# Lattice parameter a, density and minimum direct gap of crystals of space group P3m1 that contain iodine

The table below covers 7 crystals of space group P3m1 that contain iodine. The lattice parameter a, density and minimum direct gap in it were calculated with PBE+D3(BJ), using Quantum ESPRESSO 7.5. The mean atomic mass is set by the formula alone, and the calculations don't enter into it.

\begin{tabular}{lrrrr}
\hline
crystal & a (Å) & mean atomic mass (u) & density (g/cm³) & minimum direct gap (eV) \\
\hline
ZnPb2I6 & 4.310 & 138 & 6.1 & 1.797 \\
CuI & 4.071 & 95 & 6.2 & 1.595 \\
HgPb2I6 & 4.445 & 153 & 6.4 & 1.539 \\
In4I3Cl & 4.259 & 109 & 4.9 & 1.429 \\
BiTeI & 4.344 & 154 & 6.9 & 1.141 \\
Bi2Te2ICl & 4.299 & 139 & 6.7 & 1.034 \\
Sb2Te2ICl & 4.186 & 110 & 5.6 & 0.606 \\
\hline
\end{tabular}

For lattice parameter a, the two ends are HgPb2I6 at 4.445 Å and CuI at 4.071 Å. So lattice parameter a and mean atomic mass tend to rise together, and a larger lattice parameter a generally means a higher mean atomic mass. Against the trend, ZnPb2I6 has a larger lattice parameter a than Bi2Te2ICl, 4.310 Å against 4.299 Å, and a mean atomic mass that is lower, 138 u against 139 u.